# Crystals of space group Imm2 compared by volume per atom, formation energy and estimated Vickers hardness

The following values of the volume per atom, formation energy and estimated Vickers hardness refer to 12 crystals of space group Imm2 and were obtained from PBEsol calculations performed with GPAW.

| crystal | volume per atom (Å³) | formation energy (eV/atom) | estimated Vickers hardness (GPa) |
|---|---|---|---|
| InB2Sb2As | 20.56 | 0.2523 | 8.43 |
| Si2Ge3Sn | 23.50 | 0.0464 | 7.08 |
| SiGe | 21.44 | 0.0204 | 8.42 |
| GaIn2Sb3 | 32.27 | -0.0947 | 3.57 |
| In3Sb2P | 30.97 | -0.1074 | 3.64 |
| In3Sb2As | 32.09 | -0.1119 | 3.42 |
| In5Sb2As3 | 30.41 | -0.1443 | 3.67 |
| In3SbP2 | 28.05 | -0.1515 | 4.21 |
| In5SbAs4 | 29.22 | -0.1716 | 3.87 |
| In3AsP2 | 26.16 | -0.2135 | 4.65 |
| Ga5SbAs4 | 24.07 | -0.2608 | 5.87 |
| Al2InP3 | 21.95 | -0.4569 | 6.16 |

The estimated Vickers hardness ranges from 3.42 GPa for In3Sb2As to 8.43 GPa for InB2Sb2As. The volume per atom and the estimated Vickers hardness tend to move in opposite directions: where the volume per atom is larger, the estimated Vickers hardness is mostly lower. One departure from this pattern concerns Si2Ge3Sn and Al2InP3. The volume per atom of Si2Ge3Sn is larger (23.50 Å³ against 21.95 Å³), while its estimated Vickers hardness is higher (7.08 GPa against 6.16 GPa). A mean estimated Vickers hardness of 4.62 GPa is found for the 9 entries that contain indium, compared with 7.12 GPa for the rest of the table.